**Density and mean nearest-neighbour distance across crystals that contain palladium**

Here are 8 crystals that contain palladium with their density and mean nearest-neighbour distance. The values come from PET-OMAD-S calculations run in UPET 0.3.1. The mean atomic mass doesn't come out of the calculations at all. It is fixed by the formula.

| crystal | density (g/cm³) | mean atomic mass (u) | mean nearest-neighbour distance (Å) |
|---|---|---|---|
| Ta2Pd5Ir5 (P2/m) | 17.52 | 154.6 | 2.7072 |
| SrPd2Sb2 (I4/mmm) | 7.80 | 108.8 | 2.8266 |
| Pd2RhIr (C2/m) | 14.97 | 127.0 | 2.6986 |
| CoPdSi2 (P2_1/m) | 7.10 | 55.4 | 2.3020 |
| PdRhO2 (R-3m) | 8.49 | 60.3 | 1.9911 |
| LiPd2Pb (Heusler) | 10.88 | 106.7 | 2.7662 |
| PdSe (zinc blende) | 7.03 | 92.7 | 2.4225 |
| PdRu (WC type) | 12.36 | 103.7 | 2.6891 |

- The mean nearest-neighbour distance ranges from 1.9911 Å for PdRhO2 up to 2.8266 Å for SrPd2Sb2.
- There is a general tendency for the mean atomic mass to be higher where the mean nearest-neighbour distance is larger, with some exceptions.
- SrPd2Sb2 and Ta2Pd5Ir5 go against it. The mean nearest-neighbour distance of SrPd2Sb2 is larger than that of Ta2Pd5Ir5 (2.8266 Å and 2.7072 Å), but the mean atomic mass of SrPd2Sb2 is lower: 108.8 u compared with 154.6 u.